# Electronic permittivity, longitudinal speed of sound and density of crystals that contain silicon

The table collects PBEsol results from the unnamed code for the electronic permittivity, longitudinal speed of sound and density of 9 crystals that contain silicon.

```
crystal,electronic relative permittivity,longitudinal speed of sound (km/s),density (g/cm³)
AlAgSiTeSe3 (P1),8.3,3.569,4.95
AlAgSiSe4 (I-4),7.6,3.715,4.79
CaCu2SiSeS3 (Cm),7.4,4.898,3.87
ZnAg2SiS4 (Pmn2_1),6.8,4.731,4.51
Mg2SiSnN4 (Pc),5.2,7.661,4.27
Mg4Si2GeSnN8 (P1),4.9,8.156,4.05
Sr2SiGeO6 (Fm-3m),4.3,8.070,5.97
SiGe3N4O2 (P1),3.9,6.531,4.16
Mg2SiGeO6 (C2/m),3.7,8.226,4.70
```

In most cases, the crystal with the higher electronic permittivity has the lower longitudinal speed of sound. The tendency does not hold for Mg4Si2GeSnN8 and SiGe3N4O2. With an electronic permittivity of 4.9, Mg4Si2GeSnN8 exceeds SiGe3N4O2 (3.9) in this respect, but its longitudinal speed of sound of 8.156 km/s is higher than that of SiGe3N4O2, which is 6.531 km/s. The highest longitudinal speed of sound belongs to Mg2SiGeO6, with 8.226 km/s. At the other end, the longitudinal speed of sound of AlAgSiTeSe3 is lowest, with 3.569 km/s.